**Survey of crystals of space group Cm with respect to density and volume per atom**

For 12 crystals of space group Cm, the density and volume per atom were calculated with PET-OMat-S using UPET. The results are collected in the following table. Mean atomic masses are included for reference. They follow from the formula and are not outputs of the calculations.

| crystal | density (g/cm³) | volume per atom (Å³) | mean atomic mass (u) |
|---|---|---|---|
| Si2Ge3Sn5 | 4.95 | 29.13 | 86.8 |
| In6Sb2As2PN | 5.50 | 28.39 | 93.9 |
| Ga3SbAs2 | 5.14 | 25.87 | 80.1 |
| Ta2Nb2AsP3 | 9.03 | 16.45 | 89.4 |
| Al3NiAg3 | 7.08 | 15.51 | 66.2 |
| GdAl2GaO6 | 5.23 | 11.98 | 37.7 |
| Ta5VC2N4 | 12.52 | 11.45 | 86.3 |
| TaNbC2 | 10.91 | 11.33 | 74.5 |
| FeNi | 8.46 | 11.24 | 57.3 |
| Al7InN8 | 3.84 | 11.24 | 26.0 |
| AlGa3InN5 | 6.83 | 10.23 | 42.1 |
| TaCr5N6 | 8.42 | 8.63 | 43.7 |

At the two ends of the range in volume per atom are TaCr5N6, with 8.63 Å³, and Si2Ge3Sn5, with 29.13 Å³. Crystals with a higher mean atomic mass tend to have a larger volume per atom as well, although the relation is not strict. Not every pair follows the trend, however. FeNi has a higher mean atomic mass than GdAl2GaO6, with 57.3 u compared with 37.7 u, but its volume per atom of 11.24 Å³ is smaller than the 11.98 Å³ of GdAl2GaO6. Another exception is found for TaCr5N6 and Al7InN8. Although TaCr5N6 has the higher mean atomic mass, at 43.7 u against 26.0 u, its volume per atom of 8.63 Å³ is smaller than the 11.24 Å³ obtained for Al7InN8.